Using MACE 0.3.16 at the MACE-MPA-0+D3(BJ) level, we computed the elastic constant C11, bulk modulus and minimum optical phonon frequency of 13 crystals of space group R-3m that contain oxygen. The table collects these results.

```
crystal      C11 (GPa)  bulk modulus (GPa)  min. optical phonon at Γ (cm⁻¹)
Zr4BiSb3O14     263.09               168.0                           -240.3
Pb4BiSb3O14     203.27               130.5                           -219.2
Si4BiSb3O14     349.93               232.4                           -194.7
AlGaAu2O4       247.22               160.7                             56.4
Cs2HgS2O6        70.87                37.1                             60.6
Mg4Zn3O7        306.57               169.4                             69.8
Cs2ZnS2O6        95.69                46.6                             76.4
CaZn3O4         242.71               159.5                             88.4
YAl2CNO         313.95               161.9                             90.2
Zn2AlGa3O8      303.89               178.6                            120.5
LiInO2          230.85               103.7                            122.0
NaCoO2          221.00               107.4                            175.3
LiCoO2          332.35               174.4                            199.8
```

The bulk modulus ranges from 37.1 GPa for Cs2HgS2O6 to 232.4 GPa for Si4BiSb3O14. Compare the elastic constant C11 with the bulk modulus: where one is higher, the other is usually higher too.

The tendency does not hold for YAl2CNO and Zn2AlGa3O8. The elastic constant C11 of YAl2CNO is higher, 313.95 GPa against 303.89 GPa, but its bulk modulus, 161.9 GPa, is lower than that of Zn2AlGa3O8, 178.6 GPa. LiInO2 and Pb4BiSb3O14 likewise do not follow the pattern, because LiInO2 combines the higher elastic constant C11 (230.85 GPa versus 203.27 GPa) with a bulk modulus that is lower (103.7 GPa versus 130.5 GPa).

Look for negative entries in the phonon table. By convention these are imaginary frequencies, and an imaginary frequency tells us that the structure is not stable as given. A calculation like this cannot show that a crystal can be made, and some of the crystals listed have so far existed only on paper.